All surface energy, density of states near the Fermi level and work function values for the 8 films that contain ruthenium below were calculated in VASP 6.6.1 at the r2SCAN level.

```json
[
  {"crystal": "TiAlCoRu(110)", "crystal structure": "F-43m", "film": "8.3 Å", "surface energy (J/m²)": 2.7, "DOS within 0.2 eV of the Fermi level (states/eV per atom)": 0.496, "work function (eV)": 4.497},
  {"crystal": "RuO3(11-20)", "crystal structure": "P6_322", "film": "7.1 Å", "surface energy (J/m²)": 0.7, "DOS within 0.2 eV of the Fermi level (states/eV per atom)": 0.557, "work function (eV)": 6.763},
  {"crystal": "PdRuSiGe(100)", "crystal structure": "P2_1", "film": "14.4 Å", "surface energy (J/m²)": 1.4, "DOS within 0.2 eV of the Fermi level (states/eV per atom)": 0.280, "work function (eV)": 4.412},
  {"crystal": "NiRu(11-20)", "crystal structure": "R-3m", "film": "6.5 Å", "surface energy (J/m²)": 2.7, "DOS within 0.2 eV of the Fermi level (states/eV per atom)": 1.638, "work function (eV)": 4.618},
  {"crystal": "V2RuMo(110)", "crystal structure": "Heusler", "film": "4.2 Å", "surface energy (J/m²)": 2.9, "DOS within 0.2 eV of the Fermi level (states/eV per atom)": 0.991, "work function (eV)": 4.532},
  {"crystal": "RhRu2(001)", "crystal structure": "C2/m", "film": "6.1 Å", "surface energy (J/m²)": 2.6, "DOS within 0.2 eV of the Fermi level (states/eV per atom)": 1.341, "work function (eV)": 4.847},
  {"crystal": "RuB2(100)", "crystal structure": "Pmmn", "film": "10.0 Å", "surface energy (J/m²)": 2.7, "DOS within 0.2 eV of the Fermi level (states/eV per atom)": 0.266, "work function (eV)": 4.999},
  {"crystal": "TaNb4Ru5(100)", "crystal structure": "C2/m", "film": "6.6 Å", "surface energy (J/m²)": 2.6, "DOS within 0.2 eV of the Fermi level (states/eV per atom)": 0.813, "work function (eV)": 4.145}
]
```

Of all the crystals in the table, RuO3(11-20) shows the largest work function (6.763 eV) and TaNb4Ru5(100) the smallest (4.145 eV). The values give no clear sign that the work function depends on the surface energy here.